**Calculated lattice parameter a and elastic constant C11 across crystals with the half-Heusler structure**

We calculated the lattice parameter a and elastic constant C11 of 7 crystals with the half-Heusler structure. The method was SevenNet-l3i5+D3(BJ), and the program was SevenNet. The results fill the table below.

| crystal | a (Å) | C11 (GPa) |
|---|---|---|
| YNiSb | 6.290 | 184 |
| YPtSb | 6.546 | 159 |
| YPdSb | 6.528 | 139 |
| NbRhSi | 5.841 | 269 |
| ScPdP | 6.030 | 95 |
| ScPdAs | 6.119 | 138 |
| NbRhPb | 6.237 | 179 |

The lattice parameter a ranges from 5.841 Å for NbRhSi up to 6.546 Å for YPtSb. The elastic constant C11 and the lattice parameter a show no clear link in this table. 3 crystals in the table contain antimony. Their mean lattice parameter a is 6.455 Å. For the rest, it is 6.057 Å.